**Calculated densities of states near the Fermi level across crystals that contain tin**

The values of densities of states near the Fermi level in the table come from r2SCAN calculations in GPAW 26.7.0 on 16 crystals that contain tin. We derive the mean atomic mass from the formula, not from the calculations.

```
crystal,structure,mean atomic mass (u),DOS within 0.2 eV of the Fermi level (states/eV per atom)
SiSn3,I-42d,96.1,0.48
CuAu3Sn2,Immm,148.6,0.31
GaSn,Aem2,94.2,0.37
Si5SnC2,Cm,35.4,0.05
InAg3Au2Sn2,Pm,133.7,0.32
Si7Sn,P3m1,39.4,0.06
Cu5PdSn2,Pm,82.7,0.29
AuSn,CsCl type,157.8,0.41
CdSnPb,Fmmm,146.1,0.41
Si3GeSnC3,Cm,39.0,0.08
GeSn2Pb3,P3m1,155.3,0.17
Ge5Sn2C,P3m1,76.6,0.08
Pd2GeSn,Pmn2_1,101.0,0.23
CuSnPF,P4/mmm,58.1,0.13
SiSn,Iba2,73.4,0.15
Ni4CuAuSn2,Amm2,91.6,0.56
```

Of all entries, Ni4CuAuSn2 has the highest density of states near the Fermi level, at 0.56 states/eV per atom, and Si5SnC2 has the lowest, at 0.05 states/eV per atom. A higher density of states near the Fermi level tends to go with a higher mean atomic mass in this set. One exception involves Ni4CuAuSn2 and GeSn2Pb3. The density of states near the Fermi level of Ni4CuAuSn2 is higher (0.56 states/eV per atom against 0.17 states/eV per atom), but its mean atomic mass is lower (91.6 u against 155.3 u). The mean density of states near the Fermi level reaches 0.07 states/eV per atom among the 3 crystals that contain carbon and 0.30 states/eV per atom among the rest.